Computed density and formation energy for crystals of 5 elements

We report the calculated density and formation energy of 8 crystals of 5 elements. All values come from r2SCAN runs in VASP 6.6.1.

| crystal | structure | density (g/cm³) | formation energy (eV/atom) |
|---|---|---|---|
| Ta4WMoC2N4 | Cm | 13.202 | -0.7833 |
| Ti4Ta2NbMoC8 | Pm | 8.212 | -0.8106 |
| SiGeSnPb2C3 | Pmm2 | 7.606 | 0.8381 |
| NaLiSc2Hf4O12 | Pm | 7.310 | -3.5904 |
| CuAgHgGeSe4 | Aem2 | 6.294 | -0.2272 |
| ZnCdCu4Ge2Se8 | Amm2 | 5.587 | -0.4237 |
| MnGeSb2TeSe4 | Cm | 5.559 | -0.3044 |
| BaSr2Si6N2O12 | P-3 | 3.867 | -2.9459 |

The data give no clear link between the density and the formation energy. With 13.202 g/cm³, Ta4WMoC2N4 shows the highest density. BaSr2Si6N2O12 shows the lowest, with 3.867 g/cm³.